Minimum optical phonon frequency, mean nearest-neighbour distance and formation energy of crystals of space group P-6m2 that contain nitrogen

For 15 crystals of space group P-6m2 that contain nitrogen, the table gives the minimum optical phonon frequency, mean nearest-neighbour distance and formation energy as calculated with PET-OMat-S in UPET 0.3.1.

| crystal | min. optical phonon at Γ (cm⁻¹) | mean nearest-neighbour distance (Å) | formation energy (eV/atom) |
|---|---|---|---|
| Zr2TaNbN4 | 93 | 2.239 | −1.4276 |
| Na6AsN | −96 | 2.679 | −0.0125 |
| NbW2CN2 | 138 | 2.205 | −0.5865 |
| Nb3AlN4 | 56 | 2.194 | −1.0327 |
| TiNb3N4 | 126 | 2.217 | −1.2470 |
| Y5GaN6 | 77 | 2.278 | −1.3786 |
| ZrNb4C2N3 | 80 | 2.250 | −0.7482 |
| TaNiN2 | −163 | 2.162 | −0.2580 |
| Ru2WN3 | −160 | 2.103 | 0.3279 |
| Ta4WN5 | 73 | 2.219 | −0.9945 |
| Cr2W3N5 | 33 | 2.122 | −0.3556 |
| TiTaN2 | 175 | 2.166 | −1.4415 |
| TaNbGa2N4 | 93 | 2.153 | −0.5448 |
| Al5W2N7 | −186 | 2.095 | −0.5998 |
| MgGeN2 | −83 | 2.047 | −0.1767 |

- Crystals with a higher formation energy tend to have a lower minimum optical phonon frequency, although the trend is not strict.
- The tendency does not hold for NbW2CN2 and Y5GaN6. With a formation energy of −0.5865 eV/atom, NbW2CN2 exceeds Y5GaN6 (−1.3786 eV/atom) in this respect, but its minimum optical phonon frequency of 138 cm⁻¹ is higher than that of Y5GaN6, which is 77 cm⁻¹.
- TaNbGa2N4 also departs from the trend. It has the higher formation energy (−0.5448 eV/atom against −1.0327 eV/atom for Nb3AlN4), yet its minimum optical phonon frequency is higher (93 cm⁻¹ against 56 cm⁻¹).
- The highest formation energy belongs to Ru2WN3, with 0.3279 eV/atom. At the other end, the formation energy of TiTaN2 is lowest, with −1.4415 eV/atom.

We mark imaginary frequencies with a minus sign in the phonon table. Their presence shows that this form of the structure is not stable.